**Ionisation energy, band gap and electron affinity in sheets that contain chlorine**

For 9 sheets that contain chlorine, the ionisation energy, band gap and electron affinity given below were obtained from HSE06@PBE calculations performed in GPAW. Structural relaxation preceded the calculations and was carried out with PBE+D3(BJ).

```
crystal           form  ionisation energy (eV)  band gap (eV)  electron affinity (eV)
MgCl2         3 layers                    9.09           7.18                   1.905
YCl3          2 layers                    9.27           6.41                   2.851
LuYCl6        3 layers                    9.19           6.38                   2.810
MgZnCl4       4 layers                    8.93           5.91                   3.021
LiGaCl4       3 layers                    8.76           4.59                   4.172
AlAgCl4       3 layers                    7.67           4.56                   3.113
CdBiClO2      2 layers                    7.93           4.07                   3.864
Li2ReCl6  single layer                    7.52           2.92                   4.595
GaTeCl        3 layers                    6.97           2.90                   4.069
```

A larger band gap generally goes with a smaller electron affinity in this set. The tendency does not hold for LiGaCl4 relative to CdBiClO2: with 4.59 eV against 4.07 eV, LiGaCl4 has the larger band gap, but its electron affinity of 4.172 eV is larger than that of CdBiClO2, 3.864 eV. With 4.595 eV, Li2ReCl6 shows the largest electron affinity of the crystals listed, whereas MgCl2 shows the smallest electron affinity, 1.905 eV.